For 11 crystals that contain zinc, the Poisson's ratio, elastic constant C12 and mean nearest-neighbour distance were calculated with r2SCAN using the unnamed plane-wave code, and the table gives the results.

<table>
<tr><th>crystal</th><th>Poisson's ratio</th><th>C12 (GPa)</th><th>mean nearest-neighbour distance (Å)</th></tr>
<tr><td>ZnWN2 (P6_3/mmc)</td><td>0.31</td><td>209.8</td><td>2.14</td></tr>
<tr><td>Zn2SiSnO6 (R3)</td><td>0.29</td><td>178.5</td><td>1.87</td></tr>
<tr><td>Zn2SnO4 (spinel)</td><td>0.36</td><td>155.4</td><td>2.01</td></tr>
<tr><td>ZnO (wurtzite)</td><td>0.37</td><td>128.8</td><td>1.97</td></tr>
<tr><td>ZnPt (P4/mmm)</td><td>0.34</td><td>109.8</td><td>2.66</td></tr>
<tr><td>ZnAg (CsCl type)</td><td>0.38</td><td>104.0</td><td>2.72</td></tr>
<tr><td>ZnBe3SeS3 (R3m)</td><td>0.24</td><td>47.7</td><td>2.16</td></tr>
<tr><td>ZnIn2 (fluorite)</td><td>0.36</td><td>39.0</td><td>2.83</td></tr>
<tr><td>Zn5CdTe5S (P3m1)</td><td>0.31</td><td>36.9</td><td>2.59</td></tr>
<tr><td>ZnCdHgTe3 (P3m1)</td><td>0.33</td><td>31.1</td><td>2.74</td></tr>
<tr><td>Zn2TeSe (P-4m2)</td><td>0.29</td><td>25.2</td><td>2.52</td></tr>
</table>

In most pairs, the crystal with the higher elastic constant C12 has the smaller mean nearest-neighbour distance. Compare ZnAg with Zn2TeSe: the elastic constant C12 is 104.0 GPa against 25.2 GPa, while the mean nearest-neighbour distance is 2.72 Å against 2.52 Å, so ZnAg has the larger mean nearest-neighbour distance despite the higher elastic constant C12. Split by whether they contain tellurium, the crystals differ in mean elastic constant C12: 31.1 GPa for those 3, 121.6 GPa for the others.